What follows is a table of Poisson's ratio, longitudinal speed of sound and maximum zone-centre phonon frequency without LO shift for 11 crystals with the cubic Laves structure, all of it calculated with PBEsol in GPAW 26.7.0.

<table>
<tr><th>crystal</th><th>Poisson's ratio</th><th>longitudinal speed of sound (km/s)</th><th>max. phonon at Γ, no LO shift (cm⁻¹)</th></tr>
<tr><td>BaPd2</td><td>0.3397</td><td>3.8</td><td>194.18</td></tr>
<tr><td>SrCo2</td><td>0.3969</td><td>3.9</td><td>184.56</td></tr>
<tr><td>HfZn2</td><td>0.2818</td><td>4.4</td><td>288.60</td></tr>
<tr><td>BaAl2</td><td>0.2125</td><td>4.6</td><td>269.67</td></tr>
<tr><td>CaPd2</td><td>0.3213</td><td>4.7</td><td>261.22</td></tr>
<tr><td>YNi2</td><td>0.3204</td><td>5.2</td><td>267.91</td></tr>
<tr><td>LaAl2</td><td>0.2243</td><td>5.3</td><td>327.81</td></tr>
<tr><td>SrAl2</td><td>0.1941</td><td>5.5</td><td>305.53</td></tr>
<tr><td>TiZn2</td><td>0.2510</td><td>5.7</td><td>335.52</td></tr>
<tr><td>HfAl2</td><td>0.1890</td><td>5.8</td><td>500.97</td></tr>
<tr><td>CaAl2</td><td>0.1981</td><td>6.9</td><td>359.39</td></tr>
</table>

The highest maximum zone-centre phonon frequency without LO shift in the table belongs to HfAl2, at 500.97 cm⁻¹, and the lowest to SrCo2, at 184.56 cm⁻¹. The longitudinal speed of sound and the maximum zone-centre phonon frequency without LO shift largely move in step: the higher the one, the higher the other, as a rule. The rule does not hold for CaPd2 compared with HfZn2. Its longitudinal speed of sound is higher (4.7 km/s versus 4.4 km/s), but its maximum zone-centre phonon frequency without LO shift is lower (261.22 cm⁻¹ versus 288.60 cm⁻¹). In the series CaAl2 359.39 cm⁻¹, SrAl2 305.53 cm⁻¹, BaAl2 269.67 cm⁻¹, one element is replaced by its heavier neighbour in the same group each time, and the maximum zone-centre phonon frequency without LO shift goes down each time. If I separate the 5 crystals that contain aluminium from the others, their mean maximum zone-centre phonon frequency without LO shift comes to 352.67 cm⁻¹, compared with 255.33 cm⁻¹.